Calculated Poisson's ratio, transverse speed of sound and volume per atom of crystals of four elements

The table lists the Poisson's ratio, transverse speed of sound and volume per atom of 15 crystals of four elements, calculated with PBEsol in the unnamed plane-wave code.

\begin{tabular}{lrrrr}
\hline
crystal & structure & Poisson's ratio & transverse speed of sound (km/s) & volume per atom (Å³) \\
\hline
RbPb2AsBr2 & P-6m2 & 0.3069 & 1.463 & 32.470 \\
Hg4Te2SeS & P3m1 & 0.3682 & 1.305 & 30.703 \\
Cs4GeSnCl12 & R-3m & 0.2679 & 1.318 & 30.250 \\
AlGa3Bi3P & Pmm2 & 0.2906 & 1.922 & 28.460 \\
GaInTeS2 & Cc & 0.2315 & 1.770 & 28.128 \\
NaGaSnS4 & I-4 & 0.2982 & 1.772 & 25.468 \\
Sn4TeSeS6 & R3m & 0.2508 & 2.172 & 24.757 \\
Zn3Cd2SeS4 & I-4m2 & 0.3430 & 2.247 & 21.852 \\
AlGa2AsP2 & P3m1 & 0.2539 & 3.445 & 21.034 \\
Ba3In2Cl2O5 & I4/mmm & 0.3007 & 2.384 & 18.513 \\
Al5RhWMo & P4/mmm & 0.3211 & 3.052 & 14.720 \\
Ba3Ti2SnO9 & P-3m1 & 0.2387 & 4.049 & 12.990 \\
TaWMo2N2 & P4mm & 0.2875 & 3.513 & 11.940 \\
La2CoCuO6 & R-3 & 0.3629 & 2.718 & 11.189 \\
ZrHf2TiN4 & P4mm & 0.2474 & 4.027 & 11.073 \\
\hline
\end{tabular}

- There is a general trend in the table. When the transverse speed of sound is higher, the volume per atom is in most cases smaller.
- An exception can be seen in AlGa2AsP2 and La2CoCuO6. With a transverse speed of sound of 3.445 km/s against 2.718 km/s, AlGa2AsP2 has the higher transverse speed of sound, and still its volume per atom is larger: 21.034 Å³ against 11.189 Å³ for La2CoCuO6.
- AlGa2AsP2 and TaWMo2N2 almost share a transverse speed of sound (3.445 km/s, 3.513 km/s), while their volume per atom values, 21.034 Å³ and 11.940 Å³, lie clearly apart.